**Table of formation energy, volume per atom and net spin moment per atom outside the frozen 4f shells for crystals that contain titanium**

The data cover 13 crystals that contain titanium. Their formation energy, volume per atom and net spin moment per atom outside the frozen 4f shells were computed in VASP at the PBE level. PBE usually gives volumes slightly larger than measured. Densities are therefore slightly too low.

| crystal | structure | formation energy (eV/atom) | volume per atom (Å³) | net moment per atom, without frozen 4f (μB) |
|---|---|---|---|---|
| Nd2Ti3Mn2Fe12 | R-3m | 0.029 | 14.6 | 1.43 |
| SmTiCo11 | Imm2 | -0.113 | 12.6 | 1.15 |
| ErTiFe11 | Imm2 | -0.087 | 12.9 | 1.63 |
| Dy2Ti3Ni9As7 | P-6 | -0.784 | 14.4 | 0.00 |
| DyTiCo11 | Imm2 | -0.138 | 12.4 | 1.15 |
| ErTiCo11 | Imm2 | -0.143 | 12.4 | 1.15 |
| ErTiFe8Co3 | Imm2 | -0.111 | 12.8 | 1.49 |
| ErTiFe11C | Imm2 | -0.104 | 12.4 | 1.52 |
| Er2Ti2Ni15 | R-3m | -0.322 | 12.8 | 0.06 |
| TbErTi2Fe22 | Cm | -0.081 | 12.9 | 1.62 |
| ErTi3Ni4 | P4/mmm | -0.332 | 14.8 | 0.12 |
| PrTiFe11 | Imm2 | -0.027 | 13.3 | 1.64 |
| TbTiFe11 | Imm2 | -0.075 | 13.0 | 1.63 |

Among these crystals, the net spin moment per atom outside the frozen 4f shells is largest for PrTiFe11 (1.64 μB). It is smallest for Dy2Ti3Ni9As7 (0.00 μB). In most cases, the crystal with the higher formation energy also has the larger net spin moment per atom outside the frozen 4f shells. Some pairs break this pattern. Against the trend, the net spin moment per atom outside the frozen 4f shells of Nd2Ti3Mn2Fe12 is smaller than that of ErTiFe11, at 1.43 μB against 1.63 μB. This holds although the formation energy of Nd2Ti3Mn2Fe12 is higher, at 0.029 eV/atom against -0.087 eV/atom. The mean net spin moment per atom outside the frozen 4f shells is 0.06 μB for the 3 crystals that contain nickel. It is 1.44 μB for the remaining crystals.